The table lists the band gap, lattice parameter a and maximum zone-centre phonon frequency without LO shift of 7 crystals of space group Pm-3m that contain oxygen, calculated with r2SCAN in the unnamed code.

| crystal | band gap (eV) | a (Å) | max. phonon at Γ, no LO shift (cm⁻¹) |
|---|---|---|---|
| BaSr3O4 | 2.93 | 5.2720 | 303.5 |
| SnPb3O | 0.00 | 5.0465 | 69.2 |
| SrCd3O4 | 0.25 | 4.8224 | 448.9 |
| Cd3HgO4 | 0.00 | 4.7475 | 376.9 |
| CaCd3O4 | 0.44 | 4.7239 | 401.8 |
| Na3ClO | 2.74 | 4.4661 | 421.2 |
| Mg3ZnO4 | 3.05 | 4.2228 | 532.2 |

Of all entries, Mg3ZnO4 has the highest maximum zone-centre phonon frequency without LO shift and SnPb3O the lowest: 532.2 cm⁻¹ and 69.2 cm⁻¹. The maximum zone-centre phonon frequency without LO shift tends to be lower where the lattice parameter a is larger. An exception: the lattice parameter a of SrCd3O4 is larger than that of CaCd3O4 (4.8224 Å against 4.7239 Å), but its maximum zone-centre phonon frequency without LO shift is higher (448.9 cm⁻¹ against 401.8 cm⁻¹).